Calculated values (PBEsol, VASP 6.6.1) of the distance to the site's neighbours, gap between filled and empty levels, change in volume per atom and substitution energy are tabulated for 8 rubidium-doped crystals.

```
crystal    crystal structure                      defect  mean distance to neighbours (Å)  gap between filled and empty levels (eV)  change in volume (%)  substitution energy (eV)
BaSi2                 P4_332  Rb-doped, cell of 24 atoms                            3.396                                      0.00                 0.142                      1.48
Ba2HfTiO6              Fm-3m  Rb-doped, cell of 40 atoms                            2.920                                      0.00                −0.004                      4.44
Ba2ZnTeO6              Fm-3m  Rb-doped, cell of 30 atoms                            2.924                                      0.00                 0.271                      4.74
CrAgSe2                  R3m  Rb-doped, cell of 28 atoms                            3.014                                      0.25                 3.990                     −1.13
Cs2LiYCl6              Fm-3m  Rb-doped, cell of 40 atoms                            3.635                                      4.85                −0.413                      0.22
CsCl               rock salt  Rb-doped, cell of 32 atoms                            3.361                                      4.86                −0.908                      0.10
KClO3                    R3m  Rb-doped, cell of 35 atoms                            3.011                                      5.04                 1.083                     −0.02
K3NaS2O8               P-3m1  Rb-doped, cell of 42 atoms                            2.675                                      5.44                 1.190                      0.13
```

A mean gap between filled and empty levels of 0.00 eV is found for the 3 crystals that contain barium, against 4.09 eV for the rest. A tendency is seen for the substitution energy to be lower in crystals whose gap between filled and empty levels is larger. Rb-doped K3NaS2O8 and Rb-doped CrAgSe2 run against this. Rb-doped K3NaS2O8 has the larger gap between filled and empty levels (5.44 eV against 0.25 eV), but its substitution energy, 0.13 eV, is higher than the −1.13 eV of Rb-doped CrAgSe2. The energies listed are for neutral defects, with the pure elements as the source and sink of the exchanged atoms.